**Calculated volume per atom, density of states near the Fermi level and formation energy of crystals of space group Immm**

The volume per atom, density of states near the Fermi level and formation energy of 20 crystals of space group Immm in this table come from PBEsol calculations in the unnamed code. The mean atomic mass is not a calculated result. It follows from the formula.

| crystal | volume per atom (Å³) | mean atomic mass (u) | DOS within 0.2 eV of the Fermi level (states/eV per atom) | formation energy (eV/atom) |
|---|---|---|---|---|
| In3Ag | 23.920 | 113 | 0.38 | 0.0369 |
| Nb2CoSi2 | 13.866 | 60 | 0.63 | -0.7702 |
| Ti2CrN3 | 8.996 | 32 | 0.36 | -1.4638 |
| Ba2CuO3 | 16.548 | 64 | 0.12 | -2.0499 |
| Au4Pt | 16.566 | 197 | 0.36 | 0.0238 |
| PdW2B2 | 11.184 | 99 | 0.31 | -0.2591 |
| NbWSi2 | 14.808 | 83 | 0.55 | -0.1323 |
| Y2Ni2Ge | 17.683 | 74 | 0.74 | -0.6608 |
| Nb2CuSi2 | 14.323 | 61 | 0.45 | -0.5811 |
| In3Cu | 21.850 | 102 | 0.38 | 0.0676 |
| Hf2TiS6 | 18.515 | 66 | 0.44 | -1.1799 |
| HfSi2 | 15.677 | 78 | 0.56 | -0.4383 |
| Lu2AlSi2 | 18.510 | 87 | 0.45 | -0.7443 |
| VCo2 | 10.886 | 56 | 1.40 | -0.1068 |
| ZrHf2S6 | 19.549 | 71 | 0.21 | -1.3158 |
| In3Pd | 22.201 | 113 | 0.41 | -0.2414 |
| NbCu2 | 13.472 | 73 | 0.46 | 0.0993 |
| Y2TaP3O | 19.293 | 67 | 0.14 | -1.4091 |
| Ba3LaAs2 | 33.496 | 117 | 0.84 | -0.8792 |
| WB4 | 8.452 | 45 | 0.08 | -0.1615 |

The volume per atom and the mean atomic mass tend to rise together: a larger volume per atom mostly comes with a higher mean atomic mass. An exception: Hf2TiS6 has a larger volume per atom than PdW2B2 (18.515 Å³ against 11.184 Å³), while its mean atomic mass is lower (66 u against 99 u). The volume per atom is largest for Ba3LaAs2, at 33.496 Å³, and smallest for WB4, at 8.452 Å³.